## Comparing ionisation energy, electron affinity and band gap in sheets that contain gallium

This table collects calculated values for 9 sheets that contain gallium. The properties shown are ionisation energy, electron affinity and band gap, and every value comes from PBEsol+D3(BJ) calculations in GPAW 26.7.0. The atomic positions and cell shapes come from an earlier relaxation with PBE+D3(BJ).

```
crystal,form,ionisation energy (eV),electron affinity (eV),band gap (eV)
GaTeCl,single layer,6.3,3.95,2.388
GaIn3Se3S,single layer,6.1,4.45,1.603
Ga2SeS,4 layers,5.5,4.14,1.368
GaSe,2 layers,5.3,3.81,1.444
Ga4TeSe3,2 layers,5.2,4.06,1.186
GaInSe2,4 layers,5.1,4.54,0.597
Ga3Te2Se,2 layers,5.1,3.83,1.244
GaCuBr4,3 layers,4.9,4.70,0.170
GaTe,2 layers,4.7,3.87,0.801
```

There is a tendency in the table: where the band gap is larger, the ionisation energy is usually higher as well. It is a tendency, not a strict law, so some crystals may not follow it. GaSe does not follow this pattern. Its band gap of 1.444 eV is larger than the 1.368 eV of Ga2SeS, yet its ionisation energy, 5.3 eV, is lower than that of Ga2SeS (5.5 eV). The crystal with the largest band gap is GaTeCl (2.388 eV), and the one with the smallest band gap is GaCuBr4 (0.170 eV).